What follows is a table of 10 crystals of three elements together with their Poisson's ratio, linear thermal expansion coefficient at 300 K and Young's modulus. The values are not measured but calculated, using PBEsol as implemented in VASP 6.6.1.

```
crystal	structure	Poisson's ratio	linear thermal expansion at 300 K (×10⁻⁶/K)	Young's modulus (GPa)
Hg4SeS3	P-43m	0.3798	2.7	42
Mg4Te3Se	Cm	0.3605	3.2	32
AlIn2P3	P3m1	0.2881	3.7	92
ZnCd3Se4	P-43m	0.3531	5.0	49
CoCuO2	R-3m	0.3462	5.9	190
ZrPtSi	half-Heusler	0.3233	6.4	179
HfAlB4	Pmmm	0.2359	7.4	370
YTaSe4	P2/c	0.3692	7.8	53
Al4Rh3Ir	Im-3m	0.2973	8.3	270
AlCuAg	half-Heusler	0.4570	14.5	26
```

Of the crystals listed, HfAlB4 has the highest Young's modulus, 370 GPa, and AlCuAg the lowest, at 26 GPa. A tendency can be seen between the two properties, in that a higher Poisson's ratio usually comes with a lower Young's modulus. The tendency does not hold everywhere. Compared with AlIn2P3, CoCuO2 has the higher Poisson's ratio (0.3462 against 0.2881) but a Young's modulus that is higher, 190 GPa against 92 GPa.